Using SIESTA and PBEsol+D3(BJ), I worked out the minimum direct gaps of 10 crystals that contain oxygen. The results are gathered in the table. I used crystal structures that had already been relaxed with PBEsol. Unlike the other values, the mean atomic mass comes straight from the chemical formula.

| crystal | structure | mean atomic mass (u) | minimum direct gap (eV) |
|---|---|---|---|
| MgSnBi2O6 | P4/mmm | 65.7 | 1.174 |
| MgCdSn2O6 | R3 | 47.0 | 1.750 |
| Zn4SiSnO8 | I-4 | 38.3 | 1.903 |
| SnO2 | I4/m | 50.2 | 1.981 |
| Ga2O3 | C2/m | 37.5 | 2.147 |
| SiGeO4 | Cmmm | 27.5 | 2.865 |
| MgGeO3 | Pnma | 29.0 | 2.892 |
| La2MgSnO6 | P4/mmm | 51.7 | 3.002 |
| Li4H4SeSO10 | P1 | 15.1 | 4.255 |
| NaAlO2 | R-3m | 20.5 | 4.944 |

If I sort the table by minimum direct gap, NaAlO2 comes out on top at 4.944 eV and MgSnBi2O6 at the bottom at 1.174 eV. The minimum direct gap and the mean atomic mass largely move against each other: the larger the one, the lower the other, as a rule. La2MgSnO6 and Zn4SiSnO8 break the pattern. With 3.002 eV, La2MgSnO6 has the larger minimum direct gap (against 1.903 eV for Zn4SiSnO8), while its mean atomic mass of 51.7 u is higher than the 38.3 u of Zn4SiSnO8.